### Calculated change in volume per atom, distance to the site's neighbours and substitution energy for fluorine-doped crystals

Listed below are the change in volume per atom, distance to the site's neighbours and substitution energy of 14 fluorine-doped crystals. All values were calculated with SevenNet-0 using SevenNet.

| crystal | crystal structure | defect | change in volume (%) | mean distance to neighbours (Å) | substitution energy (eV) |
|---|---|---|---|---|---|
| MgZnO2 | P4/mmm | F-doped, cell of 32 atoms | 2.101 | 2.2651 | 1.0 |
| HfN | rock salt | F-doped, cell of 32 atoms | 1.295 | 2.4611 | 0.9 |
| ZrGeO4 | F222 | F-doped, +1.5% biaxial strain in the (110) plane, cell of 30 atoms | 3.372 | 2.3230 | -0.9 |
| Ca3PbO | Pm-3m | F-doped, cell of 35 atoms | 1.633 | 2.5955 | 0.3 |
| Ca6PtO8 | Fm-3m | F-doped, cell of 60 atoms | -0.090 | 2.4643 | -0.8 |
| InGaZnO4 | R3m | F-doped, cell of 28 atoms | 2.189 | 2.3375 | -0.1 |
| Li3ClO | Pm-3m | F-doped, cell of 40 atoms | 3.986 | 2.0927 | -1.5 |
| TiO2 | I4_1/amd | F-doped, +2.4% biaxial strain in the (001) plane, cell of 30 atoms | 0.347 | 2.1437 | -0.6 |
| SiO2 | C2 | F-doped, cell of 24 atoms | 0.744 | 2.0999 | 2.2 |
| Si3SnO8 | Cmmm | F-doped, cell of 48 atoms | 0.939 | 2.0266 | -0.4 |
| ZrHfSi2O8 | I-4 | F-doped, cell of 24 atoms | 1.430 | 1.7345 | 0.7 |
| ZrN | rock salt | F-doped, cell of 32 atoms | 1.571 | 2.5104 | 0.1 |
| ZrHfGe2O8 | I-4 | F-doped, cell of 24 atoms | 2.104 | 2.1093 | 0.2 |
| ZnCdO2 | R3m | F-doped, cell of 28 atoms | 1.095 | 2.3032 | -1.0 |

Sorting by the change in volume per atom does not bring the substitution energy into any recognisable order. The substitution energy ranges from -1.5 eV for F-doped Li3ClO to 2.2 eV for F-doped SiO2.

All defects are taken as neutral. Their energies are given for atoms exchanged with the pure elements.